# The densities of crystals that contain carbon

For this comparison I took 8 crystals that contain carbon and calculated their densities with r2SCAN, using VASP 6.6.1. The mean atomic mass in the table follows from the formula alone, not from any calculation.

```
crystal     structure  density (g/cm³)  mean atomic mass (u)
Sn2C             P3m1             6.30                 83.14
Ti2AlC       P6_3/mmc             4.03                 33.68
Mo2C             Pbcn             9.07                 67.97
Sn5C             P3m1             5.83                100.93
Zn2C     antifluorite             6.90                 47.59
TiCO3            R-3c             3.85                 21.57
SiC3            P-4m2             3.33                 16.03
SiC              Cmm2             3.22                 20.05
```

If I sort the table by density, Mo2C comes out on top at 9.07 g/cm³ and SiC at the bottom at 3.22 g/cm³. I see a general tendency for the density to be higher when the mean atomic mass is higher. It is a tendency, not a law.

The tendency does not hold for Sn5C compared with Mo2C. Although the mean atomic mass of Sn5C is higher (100.93 u against 67.97 u), its density, 5.83 g/cm³, is lower than the 9.07 g/cm³ of Mo2C. I find the comparison between Sn5C and Mo2C instructive. Sn5C has the heavier atoms, but each takes up 28.7 Å³, against 12.4 Å³ in Mo2C. Since density is the mean atomic mass divided by the volume per atom, that larger volume is what makes Sn5C the less dense crystal.